Computed volume per atom and density of crystals that contain ruthenium

We calculate the volume per atom and density of 9 crystals that contain ruthenium with PBEsol+D3(BJ), using GPAW, and collect the results below.

```
crystal   structure  volume per atom (Å³)  density (g/cm³)
RuSi      CsCl type                 12.08             8.88
TaRu      CsCl type                 15.11            15.50
TaRu         P4/mmm                 15.11            15.50
NbRu3    Cu3Au type                 13.88            11.85
NbRu           Cmmm                 14.87            10.83
NbRu      CsCl type                 15.00            10.74
RuB2           Pmmn                  8.67             7.83
Ta3Ru         Fm-3m                 15.86            16.86
NbRu         P4/mmm                 14.98            10.75
```

The volume per atom ranges from 8.67 Å³ for RuB2 up to 15.86 Å³ for Ta3Ru. Crystals with a larger volume per atom mostly have a higher density as well. The trend fails for NbRu (CsCl type) against NbRu3: NbRu (CsCl type) leads in volume per atom (15.00 Å³ against 13.88 Å³), but its density is lower (10.74 g/cm³ against 11.85 g/cm³). To obtain density, divide the mean atomic mass in u by the volume per atom in Å³, then multiply by 1.6605 to express it in g/cm³.